Work function, density of states near the Fermi level and surface energy: values for films with (100) faces that contain silicon

The following entries cover 17 films with (100) faces that contain silicon. Their work function, density of states near the Fermi level and surface energy are calculated values, obtained with PBE in SIESTA 5.4.2.

| crystal | crystal structure | film | work function (eV) | DOS within 0.2 eV of the Fermi level (states/eV per atom) | surface energy (J/m²) |
|---|---|---|---|---|---|
| NiPdSi2(100) | Pmn2_1 | 10.1 Å | 4.5 | 0.387 | 1.604 |
| NiSi(100) | Pnma | 10.3 Å | 4.6 | 0.413 | 2.242 |
| ZrHfSi4(100) | Pmma | 5.5 Å | 4.1 | 0.471 | 1.670 |
| Ni2Si(100) | Pnma | 10.0 Å | 4.5 | 0.506 | 1.968 |
| ZrNiSi2(100) | Pmn2_1 | 5.8 Å | 3.9 | 0.637 | 1.516 |
| Co2SiGe(100) | C2/m | 11.6 Å | 4.2 | 0.674 | 1.775 |
| TaWSi2Ge2(100) | C2/m | 8.2 Å | 4.2 | 0.677 | 1.712 |
| TiNiSi(100) | Pnma | 9.2 Å | 4.5 | 0.689 | 2.836 |
| TiSi2(100) | Fddd | 6.0 Å | 3.8 | 0.708 | 2.181 |
| Mn2SiGe(100) | P2_1 | 9.2 Å | 4.2 | 0.709 | 1.454 |
| ZrTiSi2(100) | Pmn2_1 | 3.7 Å | 3.8 | 0.729 | 1.958 |
| LaSi(100) | Cmcm | 11.5 Å | 2.7 | 0.856 | 1.331 |
| YSi(100) | Cmcm | 6.4 Å | 3.2 | 0.967 | 1.702 |
| HfCoNiSi2(100) | I-4m2 | 5.5 Å | 4.3 | 0.992 | 2.489 |
| LaMnSi(100) | P4/nmm | 8.0 Å | 2.5 | 1.008 | 1.259 |
| HfCo2Si2(100) | I4/mmm | 5.5 Å | 4.3 | 1.038 | 2.687 |
| LaScSi(100) | I4/mmm | 6.5 Å | 2.5 | 1.470 | 1.265 |

- A higher surface energy generally goes with a larger work function in this table, with some exceptions.
- One exception is TiSi2(100): its surface energy of 2.181 J/m² is higher than the 1.604 J/m² of NiPdSi2(100), but its work function, 3.8 eV, is smaller than that of NiPdSi2(100), 4.5 eV.
- At one end of the range stands TiNiSi(100), with a surface energy of 2.836 J/m². At the other stands LaMnSi(100), with 1.259 J/m².
- Although the surface energy of ZrHfSi4(100) (1.670 J/m²) is close to that of YSi(100) (1.702 J/m²), the work function is 4.1 eV for the one and 3.2 eV for the other.